**Comparing band gap and mean nearest-neighbour distance across sheets that contain antimony**

The table below gives the band gap and mean nearest-neighbour distance for 20 sheets that contain antimony. All numbers come from PBE calculations run in CP2K.

<table>
<tr><th>crystal</th><th>band gap (eV)</th><th>mean nearest-neighbour distance (Å)</th></tr>
<tr><td>InBi2SbS6</td><td>1.04</td><td>2.70</td></tr>
<tr><td>GaIn2Sb3S9</td><td>1.03</td><td>2.60</td></tr>
<tr><td>Sb2As2Te2SeS3</td><td>0.94</td><td>2.56</td></tr>
<tr><td>Sc3Sb3Te6SeS2</td><td>0.84</td><td>2.87</td></tr>
<tr><td>InBi2SbSe6</td><td>0.74</td><td>2.84</td></tr>
<tr><td>BiSb3Te4SeS</td><td>0.68</td><td>2.99</td></tr>
<tr><td>ScInSb2Se6</td><td>0.65</td><td>2.73</td></tr>
<tr><td>GeSnSb4Te2Se6</td><td>0.47</td><td>2.88</td></tr>
<tr><td>InBi2SbTe6</td><td>0.38</td><td>3.06</td></tr>
<tr><td>GeSnSb4Te4Se4</td><td>0.29</td><td>2.91</td></tr>
<tr><td>InSbTeSe2</td><td>0.25</td><td>2.89</td></tr>
<tr><td>ScGeSbTe4</td><td>0.20</td><td>2.92</td></tr>
<tr><td>GeSb2Se4</td><td>0.00</td><td>2.80</td></tr>
<tr><td>TaNbSb2S8</td><td>0.00</td><td>2.50</td></tr>
<tr><td>SbI2</td><td>0.00</td><td>3.37</td></tr>
<tr><td>GaSb</td><td>0.00</td><td>2.58</td></tr>
<tr><td>InGeSbTe4</td><td>0.00</td><td>2.97</td></tr>
<tr><td>TaSbS4</td><td>0.00</td><td>2.50</td></tr>
<tr><td>NbSbSe4</td><td>0.00</td><td>2.65</td></tr>
<tr><td>Fe2SbCl</td><td>0.00</td><td>2.52</td></tr>
</table>

The mean nearest-neighbour distance does not show a clear connection to the band gap here. BiSb3Te4SeS and InGeSbTe4 have nearly the same mean nearest-neighbour distance, 2.99 Å and 2.97 Å. Their band gap, however, is clearly different: 0.68 eV against 0.00 eV. The mean band gap differs between two groups. It is 0.71 eV for the 4 crystals that contain bismuth. It is 0.29 eV for the others.